The values of band gaps in this table are calculated, not measured. They come from r2SCAN runs in VASP for 8 crystals that contain oxygen. All calculations start from structures that had been relaxed with PBEsol. Mean atomic masses are taken from the formulas.

```
crystal            band gap (eV)  mean atomic mass (u)
NaCuO (I4/mmm)             1.664                  34.2
Al2SiO5 (Pnma)             5.859                  20.3
Li2CoNiO4 (I-4m2)          0.000                  24.4
BaCaHf2O6 (Pmm2)           4.332                  63.0
Ti2MoSnO8 (Immm)           0.000                  36.5
WPb2O5 (C2/m)              3.245                  84.8
MgZn2CdSi2O8 (C2)          3.209                  32.3
La2CuO4 (I4/mmm)           0.000                  57.9
```

WPb2O5 and MgZn2CdSi2O8 match closely in band gap (3.245 eV, 3.209 eV). Their mean atomic mass values of 84.8 u and 32.3 u do not. In this set, the mean atomic mass does not follow the band gap in any clear way.